Calculated volume per atom, formation energy and density of 18 crystals that contain silicon (r2SCAN, the unnamed code). The mean atomic mass column comes from the formula alone.

```
crystal	structure	volume per atom (Å³)	formation energy (eV/atom)	mean atomic mass (u)	density (g/cm³)
WSiGe	C2/m	14.231	-0.0763	94.9	11.068
Si3Sb4	Fd-3m	26.173	0.4116	81.6	5.178
Nb3Si	P4_2/n	17.016	-0.4841	76.7	7.485
SiGe4Sn	P3m1	24.244	0.0650	72.9	4.992
Ni7PtSiGe7	Cm	13.538	-0.3093	71.4	8.758
Co3Ir2Si10	R-3m	13.573	-0.4430	56.1	6.868
Ti4Ni5SiGe2	C2	13.421	-0.3847	54.9	6.787
SiGe	P-6m2	21.331	0.0247	50.4	3.920
ZrTiSi3Ge	C222	15.770	-0.4669	49.3	5.194
Co4IrSi10	C2/m	13.023	-0.4279	47.3	6.025
Nb2VSi6	C222	13.932	-0.4887	45.0	5.367
CdSiN2	P-6m2	12.728	0.6737	42.1	5.496
MgCo6Si6	P6/mmm	11.614	-0.3506	42.0	6.010
Zr2SiSnO8	P-1	11.251	-2.9131	38.1	5.624
HfSi3Ge2Sn2O16	Pmm2	9.837	-2.3305	37.6	6.340
SnSiO4	Pnc2	9.793	-2.2340	35.1	5.957
Mg4Si3SnN8	R3m	11.548	-0.8107	25.8	3.705
Si2N2O	Cmc2_1	11.868	-1.8305	20.0	2.804
```

Of all entries, Si3Sb4 has the largest volume per atom and SnSiO4 the smallest volume per atom, at 26.173 Å³ and 9.793 Å³. A higher mean atomic mass tends to go with a larger volume per atom, with some exceptions. Compared with ZrTiSi3Ge, Ni7PtSiGe7 has the higher mean atomic mass (71.4 u against 49.3 u), yet its volume per atom of 13.538 Å³ is smaller than the 15.770 Å³ of ZrTiSi3Ge. The 4 crystals that contain oxygen have a mean volume per atom of 10.687 Å³, the others one of 15.867 Å³. The calculations leave open whether every crystal here can be made. Some exist only on paper.